In this exercise we work with 10 crystals with the cubic Laves structure, whose elastic constant C11 and elastic constant C44 were computed at the r2SCAN level in GPAW 26.7.0.

| crystal | C11 (GPa) | C44 (GPa) |
|---|---|---|
| YPt2 | 250.4 | 92.3 |
| LaPt2 | 216.8 | 71.8 |
| HfZn2 | 210.5 | 69.8 |
| LuAl2 | 202.6 | 65.0 |
| NaPt2 | 202.5 | 85.7 |
| YAl2 | 190.1 | 59.7 |
| SrPt2 | 186.3 | 61.5 |
| LaAl2 | 147.8 | 44.4 |
| BaRh2 | 141.3 | 33.8 |
| Au2Bi | 136.2 | 23.6 |

Of all entries, YPt2 shows the highest elastic constant C11 (250.4 GPa), while Au2Bi shows the lowest (136.2 GPa). Elastic constant C11 and elastic constant C44 tend to move together here, a higher elastic constant C11 mostly coming with a higher elastic constant C44. Against the tendency, HfZn2 combines a higher elastic constant C11 than NaPt2 (210.5 GPa against 202.5 GPa) with an elastic constant C44 that is lower (69.8 GPa against 85.7 GPa). The 4 crystals that contain platinum have a mean elastic constant C11 of 214.0 GPa. The others average 171.4 GPa.